This table holds band gap, electron affinity and ionisation energy for 9 films that contain gallium, all calculated in GPAW 26.7.0 at the PBE0@PBE level. Structures were relaxed beforehand with PBEsol.

| crystal | crystal structure | film | band gap (eV) | electron affinity (eV) | ionisation energy (eV) |
|---|---|---|---|---|---|
| GaInO3(0001) | R-3 | 18.8 Å | 4.03 | 3.845 | 7.9 |
| GaAl3N4(11-20) | P3m1 | 6.3 Å | 4.49 | 2.615 | 7.1 |
| AlGa2N3(11-20) | P3m1 | 6.3 Å | 3.88 | 3.211 | 7.1 |
| Ga2AsP(11-20) | P3m1 | 3.9 Å | 3.30 | 3.139 | 6.4 |
| Al2GaIn3N6(010) | Cm | 5.0 Å | 2.26 | 4.016 | 6.3 |
| AlGaIn2As3P(010) | Cm | 4.1 Å | 3.01 | 3.055 | 6.1 |
| GaAlAs2(010) | Pmc2_1 | 6.9 Å | 2.73 | 3.166 | 5.9 |
| AlGa2As3(010) | Imm2 | 12.1 Å | 2.19 | 3.635 | 5.8 |
| Ga5InAs6(010) | Cm | 18.2 Å | 1.97 | 3.610 | 5.6 |

Crystals with a higher ionisation energy mostly have a larger band gap as well. Compare GaInO3(0001) and GaAl3N4(11-20): ionisation energy is 7.9 eV and 7.1 eV, band gap is 4.03 eV and 4.49 eV. So GaInO3(0001) has the higher ionisation energy but the smaller band gap. The 5 crystals that contain arsenic have a mean band gap of 2.64 eV. The others average 3.67 eV. Band gap ranges from 1.97 eV for Ga5InAs6(010) to 4.49 eV for GaAl3N4(11-20).